### Crystals of space group P6/mmm compared by volume per atom and Fermi velocity

Using the unnamed code with PBEsol, we computed the volume per atom and Fermi velocity of 9 crystals of space group P6/mmm. The table summarizes the results. Unlike the other columns, the mean atomic mass follows directly from the formula.

| crystal | mean atomic mass (u) | volume per atom (Å³) | mean Fermi velocity (×10⁵ m/s) |
|---|---|---|---|
| Ge2Sn | 88 | 21.0 | 12.97 |
| HfC2 | 68 | 9.4 | 8.93 |
| NbP2 | 52 | 14.4 | 6.39 |
| TiP2 | 37 | 14.0 | 5.14 |
| LaAg2 | 118 | 23.3 | 4.06 |
| BaGa2 | 92 | 27.7 | 3.01 |
| Cu2Mo | 74 | 12.6 | 2.93 |
| VGa2 | 63 | 14.1 | 2.81 |
| CrB2 | 25 | 7.4 | 2.66 |

Crystals with a higher mean atomic mass tend to have a larger volume per atom as well. Despite a mean atomic mass of 74 u, higher than the 52 u of NbP2, Cu2Mo has a volume per atom of 12.6 Å³, which is smaller than the 14.4 Å³ of NbP2. The largest volume per atom in the table belongs to BaGa2 (27.7 Å³), the smallest to CrB2 (7.4 Å³).